Crystals that contain hafnium: band gaps

The following 6 crystals that contain hafnium are listed with their band gaps, as calculated in VASP 6.6.1 with PW91. All crystal structures come from a prior relaxation with PBE. Mean atomic mass: from the formula, not from the calculations. PW91 usually gives band gaps below measured values.

| crystal | band gap (eV) | mean atomic mass (u) |
|---|---|---|
| HfCo2PdSi4 (Pm) | 0.00 | 64.4 |
| BaSrHf2O6 (Imm2) | 3.84 | 67.8 |
| ZrHfSi2 (Pmc2_1) | 0.00 | 81.5 |
| HfSiO4 (I4_1/a) | 4.78 | 45.1 |
| HfTiO4 (P-4m2) | 2.34 | 48.4 |
| YZr2Hf (Pmm2) | 0.00 | 112.5 |

In most cases, the higher the mean atomic mass, the smaller the band gap. The tendency does not hold for BaSrHf2O6 and HfCo2PdSi4. Although the mean atomic mass of BaSrHf2O6 (67.8 u) is higher than that of HfCo2PdSi4 (64.4 u), its band gap (3.84 eV) is larger than that of HfCo2PdSi4 (0.00 eV). The mean band gap is 3.65 eV among the 3 crystals that contain oxygen and 0.00 eV among the others.